Calculated densities of states near the Fermi level of crystals that contain niobium

This exercise uses calculated data for 8 crystals that contain niobium. The table gives densities of states near the Fermi level, obtained with LDA in PySCF 2.15.1. The structures used here were not relaxed with the same method. They had been relaxed with rev-vdW-DF2 first. The mean atomic mass is listed for reference. It was not computed. It is fixed by the formula.

| crystal | structure | DOS within 0.2 eV of the Fermi level (states/eV per atom) | mean atomic mass (u) |
|---|---|---|---|
| HfNbSnSe6 | P3m1 | 0.31 | 95.99 |
| ZrHfNbSe6 | P3m1 | 0.34 | 92.94 |
| NbWS4 | Cm | 0.45 | 67.50 |
| NbMoSe3S | P3m1 | 0.45 | 76.30 |
| HfTaNbSe6 | P3m1 | 0.48 | 102.91 |
| NbWTe2Se2 | P3m1 | 0.55 | 114.98 |
| NbWTe4 | P-6m2 | 0.56 | 131.19 |
| NbBiCl | P3m1 | 0.57 | 112.45 |

- Start with the extremes. NbBiCl has the highest density of states near the Fermi level in the table, at 0.57 states/eV per atom. HfNbSnSe6 has the lowest, at 0.31 states/eV per atom.
- There is a trend here. As the density of states near the Fermi level goes up, the mean atomic mass tends to go up too. Expect some exceptions.
- Not every pair follows the trend. For NbWS4 the density of states near the Fermi level is 0.45 states/eV per atom and the mean atomic mass is 67.50 u. For HfNbSnSe6 they are 0.31 states/eV per atom and 95.99 u. So NbWS4 has the higher density of states near the Fermi level, but its mean atomic mass is lower.